## Effective hole mass and minimum direct gap of crystals of three elements

This table holds calculated values of the effective hole mass and minimum direct gap for 8 crystals of three elements. The calculations were done in FLEUR MaX-R8.1 at the LDA (VWN) level. Before these calculations, the structures were relaxed with a different method, r2SCAN.

| crystal | structure | hole mass (mₑ) | minimum direct gap (eV) |
|---|---|---|---|
| Si3SnO8 | C2/m | 1.321 | 3.40 |
| YAlO3 | cubic perovskite | 0.734 | 3.39 |
| La3NbO7 | Cmcm | 2.118 | 3.08 |
| TaFeSb | half-Heusler | 0.936 | 1.49 |
| NaAgBr2 | P3m1 | 1.019 | 1.45 |
| GaBP2 | P3m1 | 0.314 | 1.02 |
| ZrSiC2 | P3m1 | 0.357 | 0.83 |
| NaCoO2 | R-3m | 3.669 | 0.82 |

For this set of crystals, the minimum direct gap and the effective hole mass vary without any clear link between them. ZrSiC2 and NaCoO2 have nearly the same minimum direct gap (0.83 eV and 0.82 eV), yet their values of effective hole mass differ clearly: 0.357 mₑ against 3.669 mₑ.